# Table of effective electron mass, band gap and net spin moment per atom for crystals that contain oxygen

For 7 crystals that contain oxygen, the table gives effective electron mass, band gap and net spin moment per atom as calculated with r2SCAN+rVV10 in the unnamed code. Unlike the other columns, the mean atomic mass comes from the formula alone.

```json
[
  {"crystal": "BiFeO3", "structure": "R3c", "electron mass (mₑ)": 3.097, "band gap (eV)": 1.89, "mean atomic mass (u)": 62.6, "net moment per atom (μB)": 0.00},
  {"crystal": "SrMnTeO6", "structure": "P312", "electron mass (mₑ)": 1.030, "band gap (eV)": 2.29, "mean atomic mass (u)": 40.7, "net moment per atom (μB)": 0.33},
  {"crystal": "SrMnWO6", "structure": "P312", "electron mass (mₑ)": 2.789, "band gap (eV)": 2.48, "mean atomic mass (u)": 46.9, "net moment per atom (μB)": 0.33},
  {"crystal": "MgMnW2O8", "structure": "P-1", "electron mass (mₑ)": 2.069, "band gap (eV)": 1.61, "mean atomic mass (u)": 47.9, "net moment per atom (μB)": 0.42},
  {"crystal": "MgMnW2O8", "structure": "P2", "electron mass (mₑ)": 1.855, "band gap (eV)": 1.54, "mean atomic mass (u)": 47.9, "net moment per atom (μB)": 0.42},
  {"crystal": "CrH2O2", "structure": "Cmc2_1", "electron mass (mₑ)": 0.588, "band gap (eV)": 1.16, "mean atomic mass (u)": 17.2, "net moment per atom (μB)": 0.80},
  {"crystal": "CrClO", "structure": "Pmmn", "electron mass (mₑ)": 1.552, "band gap (eV)": 1.55, "mean atomic mass (u)": 34.5, "net moment per atom (μB)": 1.00}
]
```

A larger net spin moment per atom tends to go with a smaller band gap. Compare SrMnWO6 with BiFeO3: net spin moment per atom 0.33 μB against 0.00 μB, band gap 2.48 eV against 1.89 eV. The net spin moment per atom of SrMnWO6 is larger, and still its band gap is larger. At 1.00 μB, the net spin moment per atom of CrClO is the largest in the table. At 0.00 μB, that of BiFeO3 is the smallest.

Whether each of these crystals can actually be made is not shown by such calculations, and some are known only on paper.